The table lists mean nearest-neighbour distances for 9 crystals of three elements, calculated with PET-OMAD-S in UPET. The mean atomic mass column comes from the formula alone.

\begin{tabular}{lrr}
\hline
crystal & mean atomic mass (u) & mean nearest-neighbour distance (Å) \\
\hline
MgNiH2 (P4/mmm) & 21.25 & 1.79 \\
K2GeF6 (P-3m1) & 29.42 & 2.05 \\
LiNbO3 (P4/mbm) & 29.57 & 2.05 \\
TiVSi2 (Cmmm) & 38.74 & 2.50 \\
SrZrO3 (I4/mcm) & 45.37 & 2.18 \\
GaAlAs2 (Cc) & 61.64 & 2.45 \\
GeSnC (P3m1) & 67.78 & 2.17 \\
GeSn3C2 (P6\_3mc) & 75.46 & 2.26 \\
Ge2TeS (Pm) & 76.23 & 2.54 \\
\hline
\end{tabular}

Crystals with a larger mean nearest-neighbour distance mostly have a higher mean atomic mass. Compared with GeSnC, TiVSi2 has the larger mean nearest-neighbour distance (2.50 Å against 2.17 Å), yet its mean atomic mass of 38.74 u is lower than the 67.78 u of GeSnC. The mean nearest-neighbour distance ranges from 1.79 Å for MgNiH2 to 2.54 Å for Ge2TeS. For SrZrO3 the mean nearest-neighbour distance is 2.18 Å and the mean atomic mass 45.37 u, for GeSnC they are 2.17 Å and 67.78 u. Similar mean nearest-neighbour distance, clearly different mean atomic mass.